For 15 nitrogen-doped crystals that contain carbon, the table gives the change in volume per atom, substitution energy, density of states near the Fermi level and distance to the site's neighbours. These values come from calculations with PBEsol, carried out in VASP.

```
crystal   crystal structure                                                                defect  change in volume (%)  substitution energy (eV)  DOS within 0.4 eV of the Fermi level (states/eV per atom)  mean distance to neighbours (Å)
Si4GeC3                Pmm2                                             N-doped, cell of 32 atoms                  0.20                     -1.47                                                        0.1                            2.012
Si3Ge2C                P3m1  N-doped, +2.25% biaxial strain in the (0001) plane, cell of 24 atoms                  0.18                     -2.11                                                        0.1                            1.674
Si5C                  I-4m2                                             N-doped, cell of 30 atoms                 -0.18                     -0.65                                                        0.1                            2.051
HfC               rock salt                                             N-doped, cell of 32 atoms                 -0.38                     -2.41                                                        0.1                            2.303
SiC                    Pmm2                                             N-doped, cell of 48 atoms                  1.39                      0.31                                                        0.2                            1.580
Y2H2C                 P-3m1                                             N-doped, cell of 30 atoms                 -1.53                     -3.33                                                        0.2                            2.470
Mg2Ag2CO                R3m   N-doped, −0.8% biaxial strain in the (0001) plane, cell of 24 atoms                  2.29                     -2.87                                                        0.3                            2.469
Ti3NbC4                Pmmm                                             N-doped, cell of 32 atoms                 -0.30                     -1.87                                                        0.3                            2.183
HfTa2C3               P-3m1                                             N-doped, cell of 24 atoms                 -0.41                     -1.52                                                        0.3                            2.274
Ta3NbC3                 R3m                                             N-doped, cell of 28 atoms                 -0.36                     -1.14                                                        0.3                            2.193
Nb2PC              P6_3/mmc                                             N-doped, cell of 32 atoms                 -0.21                     -0.75                                                        0.4                            2.199
Nb2AlC             P6_3/mmc                                             N-doped, cell of 32 atoms                 -0.28                     -1.08                                                        0.4                            2.159
Nb2CS              P6_3/mmc                                             N-doped, cell of 32 atoms                 -0.20                     -0.57                                                        0.5                            2.174
ScCrC2             P6_3/mmc                                             N-doped, cell of 32 atoms                 -0.31                     -0.50                                                        0.5                            1.508
W2C                   P-31m                                             N-doped, cell of 27 atoms                 -0.11                     -0.33                                                        0.6                            2.115
```

- The largest distance to the site's neighbours in the table belongs to N-doped Y2H2C, at 2.470 Å, and the smallest to N-doped ScCrC2, at 1.508 Å.
- As a rule, though not a strict one, the crystals with a larger distance to the site's neighbours are those with a lower substitution energy.
- N-doped Nb2PC does not fit this tendency: its distance to the site's neighbours is larger than that of N-doped Si3Ge2C (2.199 Å against 1.674 Å), yet its substitution energy is higher (-0.75 eV against -2.11 eV).
- Among the crystals, 4 contain silicon. Their mean distance to the site's neighbours is 1.829 Å, whereas that of the others is 2.186 Å.

All defects here are neutral. Their energies are given for atoms exchanged with the pure elements.